### Computed values of lattice parameter a and band gap across crystals of space group Pc that contain oxygen

This section reports calculated lattice parameter a and band gap for 11 crystals of space group Pc that contain oxygen. All values were obtained with PBE as implemented in VASP.

```
crystal,a (Å),band gap (eV)
TiVO4,5.4928,0.00
Ga3InO6,5.1976,1.58
HfNbO4,5.1034,0.00
ScNbO4,5.0783,2.59
ZrTiO4,4.9996,2.85
TiWO4,4.9560,0.00
WMoO4,4.8934,0.00
HfGeO4,4.8812,3.40
HfWO5,3.8900,0.94
WSnO5,3.8044,0.77
WPbO5,3.7939,0.26
```

Sorting the crystals by lattice parameter a does not bring out any consistent trend in the band gap. HfNbO4 and ScNbO4 have nearly the same lattice parameter a (5.1034 Å and 5.0783 Å), yet their band gaps differ clearly, at 0.00 eV and 2.59 eV.

Calculations with PBE commonly underestimate band gaps relative to measurement.